**Crystals of space group I4mm that contain silver: mean nearest-neighbour distance and lattice parameter c**

This table holds calculated mean nearest-neighbour distance and lattice parameter c for 6 crystals of space group I4mm that contain silver. The calculations used rVV10 and were run in the unnamed code.

<table>
<tr><th>crystal</th><th>mean nearest-neighbour distance (Å)</th><th>c (Å)</th></tr>
<tr><td>Zr4Ti4CdAg3</td><td>2.880</td><td>19.1349</td></tr>
<tr><td>Zr4Ti4Ag3Hg</td><td>2.891</td><td>19.0227</td></tr>
<tr><td>Zr4Ti4Ag3Au</td><td>2.872</td><td>18.8279</td></tr>
<tr><td>Zr4Ti4ZnAg3</td><td>2.864</td><td>18.8266</td></tr>
<tr><td>Zr4Ti4CuAg3</td><td>2.850</td><td>18.7282</td></tr>
<tr><td>CdAgSb3</td><td>2.947</td><td>16.9424</td></tr>
</table>

Knowing the lattice parameter c of a crystal here says little about its mean nearest-neighbour distance. Zr4Ti4CdAg3 and CdAgSb3 mark the two ends of the lattice parameter c range. The value is 19.1349 Å for Zr4Ti4CdAg3 and 16.9424 Å for CdAgSb3.